**Summary of change in volume per atom, distance to the site's neighbours and substitution energy for lead-doped crystals**

Listed here are 13 lead-doped crystals with their change in volume per atom, distance to the site's neighbours and substitution energy, all calculated at the r2SCAN level using the unnamed plane-wave code.

| crystal | crystal structure | defect | change in volume (%) | mean distance to neighbours (Å) | substitution energy (eV) |
|---|---|---|---|---|---|
| Al2CoAg | P4/mmm | Pb-doped, cell of 32 atoms | 3.18 | 2.656 | 2.6 |
| GaCuTe2 | I-42d | Pb-doped, cell of 32 atoms | 2.65 | 2.967 | 1.1 |
| GaAlP2 | P3m1 | Pb-doped, cell of 36 atoms | 2.31 | 2.675 | 2.8 |
| SrSc2O4 | Cmcm | Pb-doped, cell of 42 atoms | 2.25 | 2.331 | 7.9 |
| Sc3In2N5 | C2/m | Pb-doped, cell of 30 atoms | 2.00 | 2.408 | 2.8 |
| TiAl | P4/mmm | Pb-doped, cell of 32 atoms | 1.59 | 2.926 | 1.0 |
| Pt2WMo | Pmm2 | Pb-doped, cell of 32 atoms | 1.55 | 2.862 | 2.4 |
| InAlN2 | I-42d | Pb-doped, cell of 32 atoms | 1.53 | 2.284 | 2.5 |
| InCd2AgS4 | I-42m | Pb-doped, cell of 40 atoms | 1.20 | 2.676 | 1.6 |
| Ga2InN3 | P3m1 | Pb-doped, cell of 36 atoms | 1.07 | 2.187 | 2.4 |
| PtSn2 | fluorite | Pb-doped, cell of 24 atoms | 0.79 | 2.903 | 0.3 |
| SrCu2Sb2 | Cmme | Pb-doped, cell of 30 atoms | 0.46 | 2.731 | 1.1 |
| GaInTe2 | I4/mcm | Pb-doped, cell of 32 atoms | −0.31 | 3.559 | 0.2 |

In most cases a crystal with a higher substitution energy has a smaller distance to the site's neighbours. One exception is Pb-doped GaAlP2, whose substitution energy of 2.8 eV is higher than the 2.4 eV of Pb-doped Ga2InN3, whilst its distance to the site's neighbours, 2.675 Å, is larger than 2.187 Å.

Each defect is neutral, and its energy assumes atoms are exchanged with the pure elements.